For 9 antimony-doped crystals, distance to the site's neighbours and change in volume per atom were calculated with PBE, using GPAW 26.7.0. The results are collected below.

```
crystal,crystal structure,defect,mean distance to neighbours (Å),change in volume (%)
Li6LaYBi4,P2/m,"Sb-doped, cell of 24 atoms",3.0841,-0.83
MgCd2Te3,P3m1,"Sb-doped, cell of 24 atoms",2.8079,-0.21
SiGe3Sn2,P3m1,"Sb-doped, cell of 36 atoms",2.8260,0.34
Si5Ge3,P3m1,"Sb-doped, −3% biaxial strain in the (0001) plane, cell of 32 atoms",2.5760,0.96
GeC,P6_3mc,"Sb-doped, cell of 36 atoms",2.1229,1.76
Si,R-3,"Sb-doped, cell of 32 atoms",2.6368,2.15
KBiS2,R-3m,"Sb-doped, cell of 28 atoms",3.1950,2.36
SiGe3,P3m1,"Sb-doped, cell of 36 atoms",2.6784,2.58
Si5Ge8Sn3,Pmm2,"Sb-doped, cell of 32 atoms",2.6987,2.59
```

The change in volume per atom ranges from -0.83 % for Sb-doped Li6LaYBi4 to 2.59 % for Sb-doped Si5Ge8Sn3. Knowing the change in volume per atom of a crystal in this table says little about its distance to the site's neighbours.